Crystals that contain fluorine: formation energy and density

Below are formation energy and density for 18 crystals that contain fluorine. The values come from HSE06 calculations run in VASP 6.6.1.

```
crystal            structure  formation energy (eV/atom)  density (g/cm³)
Ca4H7F                 P-43m                      -1.024              1.9
Na2InH4O4F            P4/nmm                      -1.516              2.7
TlSbF8                  Amm2                      -2.081              5.7
InAsF6                   R-3                      -2.176              3.8
InSbF6                   R-3                      -2.292              4.1
NaCdF3      cubic perovskite                      -2.362              3.8
RbCdF3      cubic perovskite                      -2.561              4.8
CsCdF3      cubic perovskite                      -2.569              5.4
InPF6                    R-3                      -2.569              3.5
NbTlF8                  Amm2                      -2.636              5.3
TaTlF8                  Amm2                      -2.689              6.4
Ca4H3F5                P-43m                      -2.768              2.6
BaSnF6                  R-3m                      -3.215              5.0
BaGeF6                  R-3m                      -3.246              4.8
BaNaVF6                 P312                      -3.546              3.6
BaSiF6                  R-3m                      -3.708              4.4
Ca4ClF7                   Pm                      -3.795              2.9
Ba4ClF7                   Pm                      -3.810              4.7
```

Here the formation energy varies without a clear connection to the density. Of the crystals listed, 5 contain barium. For them the formation energy averages -3.505 eV/atom. The remaining crystals average -2.388 eV/atom. Of all entries, Ca4H7F shows the highest formation energy (-1.024 eV/atom) and Ba4ClF7 the lowest (-3.810 eV/atom). Down the group the formation energy shows no consistent rise or fall: InPF6 -2.569 eV/atom, InAsF6 -2.176 eV/atom, InSbF6 -2.292 eV/atom.